Below are the bulk modulus, minimum optical phonon frequency and band gap of 10 crystals that contain gallium. All values were calculated with PBE in VASP.

```json
[
  {"crystal": "Ga3SbAs2", "structure": "P3m1", "bulk modulus (GPa)": 53, "min. optical phonon at Γ (cm⁻¹)": 42.21, "band gap (eV)": 0.000},
  {"crystal": "GaInS3", "structure": "R32", "bulk modulus (GPa)": 76, "min. optical phonon at Γ (cm⁻¹)": 59.87, "band gap (eV)": 0.172},
  {"crystal": "GaInAs2", "structure": "P-4m2", "bulk modulus (GPa)": 54, "min. optical phonon at Γ (cm⁻¹)": 59.51, "band gap (eV)": 0.000},
  {"crystal": "Ga2CdO4", "structure": "spinel", "bulk modulus (GPa)": 154, "min. optical phonon at Γ (cm⁻¹)": 127.39, "band gap (eV)": 1.566},
  {"crystal": "Al3GaSb2As2", "structure": "Fmm2", "bulk modulus (GPa)": 56, "min. optical phonon at Γ (cm⁻¹)": 71.97, "band gap (eV)": 0.488},
  {"crystal": "Al3GaS6", "structure": "R3", "bulk modulus (GPa)": 93, "min. optical phonon at Γ (cm⁻¹)": 107.56, "band gap (eV)": 1.860},
  {"crystal": "MgAlGaSe4", "structure": "R3m", "bulk modulus (GPa)": 34, "min. optical phonon at Γ (cm⁻¹)": 33.92, "band gap (eV)": 0.000},
  {"crystal": "AlGaInP3", "structure": "Imm2", "bulk modulus (GPa)": 72, "min. optical phonon at Γ (cm⁻¹)": 75.55, "band gap (eV)": 1.358},
  {"crystal": "Ga2InN3", "structure": "Immm", "bulk modulus (GPa)": 184, "min. optical phonon at Γ (cm⁻¹)": -207.13, "band gap (eV)": 0.374},
  {"crystal": "AlGa2Sb2As", "structure": "P3m1", "bulk modulus (GPa)": 50, "min. optical phonon at Γ (cm⁻¹)": 43.92, "band gap (eV)": 0.000}
]
```

Crystals with a higher minimum optical phonon frequency mostly had a larger band gap as well. This did not hold for GaInAs2 and Ga2InN3. GaInAs2 had a higher minimum optical phonon frequency (59.51 cm⁻¹, against −207.13 cm⁻¹ for Ga2InN3), and yet its band gap was smaller: 0.000 eV against 0.374 eV. For the crystals that contain arsenic, 4 in all, the mean band gap came to 0.122 eV. The others averaged 0.888 eV. Measured band gaps are usually larger than those obtained with PBE. In the phonon table, negative frequencies stood for imaginary ones, which meant that the structure was not stable in this form. Whether all of these crystals can be made was not settled by the calculations, and some are known only on paper.